### Substitution energy and change in volume per atom for point defects in crystals that contain arsenic

The table below covers 9 point defects in crystals that contain arsenic. For each one it gives the substitution energy and change in volume per atom as I computed them with PET-OMat-S in UPET 0.3.1.

| crystal | crystal structure | defect | substitution energy (eV) | change in volume (%) |
|---|---|---|---|---|
| BaPd2As2 | I4/mmm | Cs-doped, cell of 25 atoms | 2.028 | 8.004 |
| AlAs | I-4m2 | Ge-doped, −1% biaxial strain in the (001) plane, cell of 54 atoms | 1.558 | 0.303 |
| InAs | zinc blende | Sb-doped, cell of 32 atoms | 1.328 | 1.240 |
| AlGa5Sb3As3 | R3 | Pb-doped, cell of 24 atoms | 1.155 | 3.163 |
| ZrPd7As2 | I4/mmm | Au-doped, cell of 30 atoms | 0.657 | 0.759 |
| NbSiAs | P4/nmm | V-doped, cell of 24 atoms | 0.644 | -1.289 |
| BaCu2As2 | I4/mmm | Ag-doped, cell of 25 atoms | 0.261 | 1.148 |
| Al6AsP5 | Cm | S-doped, cell of 36 atoms | -0.330 | -0.347 |
| ZrCuSiAs | P4/nmm | P-doped, cell of 32 atoms | -0.439 | -0.817 |

The change in volume per atom ranges from -1.289 % for V-doped NbSiAs up to 8.004 % for Cs-doped BaPd2As2. Crystals with a larger change in volume per atom mostly have a higher substitution energy as well, though not in every case. It doesn't hold for every pair. For Pb-doped AlGa5Sb3As3 I get a change in volume per atom of 3.163 % and a substitution energy of 1.155 eV, for Ge-doped AlAs a change in volume per atom of 0.303 % and a substitution energy of 1.558 eV, so Pb-doped AlGa5Sb3As3 has the larger change in volume per atom but its substitution energy is lower.

All defects here are neutral, with energies given for atoms exchanged with the pure elements.